We start with a table of 14 crystals of space group I4/mmm that contain germanium. Its columns show the electron–phonon coupling constant, lattice parameter a and basal-plane product of resistivity and mean free path, each calculated with the unnamed plane-wave code at the r2SCAN level.

| crystal | electron–phonon coupling λ | a (Å) | basal-plane product of resistivity and mean free path (×10⁻¹⁶ Ω m²) |
|---|---|---|---|
| SrAg2Ge2 | 0.38 | 4.4569 | 18.492 |
| Pt2Ge | 0.28 | 3.9725 | 16.730 |
| SrNi2Ge2 | 0.90 | 4.1429 | 9.125 |
| CaCo2Ge2 | 0.17 | 3.9349 | 21.404 |
| LaRu2Ge2 | 0.25 | 4.3086 | 26.307 |
| Cu3Ge | 0.32 | 3.6826 | 8.595 |
| CaCu2Ge2 | 0.31 | 4.1204 | 14.754 |
| LaCo2Ge2 | 0.23 | 4.0263 | 21.496 |
| SrCu2Ge2 | 0.33 | 4.2496 | 14.806 |
| LaRh2Ge2 | 0.30 | 4.1872 | 23.243 |
| CaAg2Ge2 | 0.30 | 4.3156 | 18.761 |
| WGe2 | 0.20 | 3.3225 | 43.699 |
| SrPd2Ge2 | 0.77 | 4.3987 | 10.874 |
| CaNi2Ge2 | 0.44 | 4.0476 | 9.002 |

As a rule, crystals with a larger electron–phonon coupling constant have a smaller basal-plane product of resistivity and mean free path, though there are exceptions. Compared with CaCu2Ge2, SrAg2Ge2 has the larger electron–phonon coupling constant (0.38 against 0.31), yet its basal-plane product of resistivity and mean free path of 18.492 ×10⁻¹⁶ Ω m² is larger than the 14.754 ×10⁻¹⁶ Ω m² of CaCu2Ge2. If we pick out the 4 crystals that contain strontium, their average electron–phonon coupling constant is 0.59. For the others, it is 0.28. The largest electron–phonon coupling constant in this table is that of SrNi2Ge2, 0.90, while the smallest is that of CaCo2Ge2, 0.17.